## Work function, surface energy and density of states near the Fermi level in a set of films with (11-20) faces

Below are the work function, surface energy and density of states near the Fermi level of 11 films with (11-20) faces. All values were calculated with PBEsol in VASP.

```
crystal          crystal structure    film  work function (eV)  surface energy (J/m²)  DOS within 0.2 eV of the Fermi level (states/eV per atom)
Si3Ge5C2(11-20)                R3m   7.2 Å               4.708                   0.76                                                      0.298
CuBi(11-20)              NiAs type   4.3 Å               4.073                   0.61                                                      0.319
InBP2(11-20)                  P3m1   5.4 Å               5.000                   0.34                                                      0.336
ZrTi2CN2(11-20)               P3m1   7.7 Å               3.175                   3.02                                                      0.377
Cd2SeS(11-20)                 R-3m   5.9 Å               5.035                   0.74                                                      0.383
SrAlSi(11-20)                P-6m2  10.6 Å               3.747                   1.03                                                      0.439
NbP(11-20)                 WC type  11.5 Å               4.085                   2.63                                                      0.505
ZrTiVN3(11-20)                P3m1   7.6 Å               3.186                   2.61                                                      0.586
CoAg2Sn2(11-20)              P-6m2   6.6 Å               4.512                   1.06                                                      0.683
TaW2C3(11-20)                P-6m2   4.4 Å               4.440                   3.79                                                      0.747
V2PC(11-20)               P6_3/mmc   7.6 Å               4.480                   2.89                                                      0.843
```

The density of states near the Fermi level ranges from 0.298 states/eV per atom for Si3Ge5C2(11-20) to 0.843 states/eV per atom for V2PC(11-20). As a tendency, the surface energy increases with the density of states near the Fermi level, so crystals with a higher density of states near the Fermi level mostly show a higher surface energy. CoAg2Sn2(11-20) goes against this tendency: its density of states near the Fermi level is higher than that of ZrTi2CN2(11-20) (0.683 states/eV per atom against 0.377 states/eV per atom), yet its surface energy is lower (1.06 J/m² against 3.02 J/m²). ZrTi2CN2(11-20) and Cd2SeS(11-20) have nearly the same density of states near the Fermi level (0.377 states/eV per atom and 0.383 states/eV per atom) but clearly different surface energies (3.02 J/m² and 0.74 J/m²).